Each of the 12 films that contain ruthenium in the table was calculated with PBEsol using VASP 6.6.1, and the columns give their surface energy, mean nearest-neighbour distance, density of states near the Fermi level and work function.

| crystal | crystal structure | film | surface energy (J/m²) | mean nearest-neighbour distance (Å) | DOS within 0.2 eV of the Fermi level (states/eV per atom) | work function (eV) |
|---|---|---|---|---|---|---|
| RuWO4(100) | Cmmm | 10.2 Å | 1.7 | 1.92 | 0.61 | 5.55 |
| IrRu(110) | P4/mmm | 7.6 Å | 3.5 | 2.58 | 1.15 | 5.36 |
| RuWP2(010) | Pmn2_1 | 11.6 Å | 2.4 | 2.40 | 0.64 | 4.85 |
| NiPtRu2(11-20) | P3m1 | 8.1 Å | 3.0 | 2.49 | 1.54 | 4.84 |
| AgRu3(110) | P4/mmm | 5.7 Å | 2.6 | 2.59 | 1.43 | 4.83 |
| AlRu(110) | CsCl type | 8.5 Å | 2.5 | 2.56 | 0.89 | 4.78 |
| PtRu3(100) | Imm2 | 4.1 Å | 3.1 | 2.47 | 1.58 | 4.72 |
| TiNbRu2(110) | P4/mmm | 6.5 Å | 2.6 | 2.62 | 0.79 | 4.62 |
| RuSn2(101) | I4/mcm | 6.4 Å | 1.1 | 2.67 | 0.70 | 4.49 |
| RuRe(11-20) | R-3m | 9.5 Å | 3.3 | 2.56 | 1.01 | 4.45 |
| RuMo(11-20) | WC type | 5.5 Å | 3.0 | 2.57 | 1.16 | 4.43 |
| Ru2SiC(100) | P2_1 | 8.8 Å | 2.2 | 2.07 | 0.52 | 4.41 |

- The density of states near the Fermi level ranges from 0.52 states/eV per atom for Ru2SiC(100) to 1.58 states/eV per atom for PtRu3(100).
- If the crystals are compared in pairs, the one with the higher density of states near the Fermi level mostly has the higher surface energy too.
- NiPtRu2(11-20) and IrRu(110) show that the rule can fail. The density of states near the Fermi level is higher for NiPtRu2(11-20) (1.54 states/eV per atom) than for IrRu(110) (1.15 states/eV per atom), whereas the surface energy is lower for NiPtRu2(11-20) (3.0 J/m²) than for IrRu(110) (3.5 J/m²).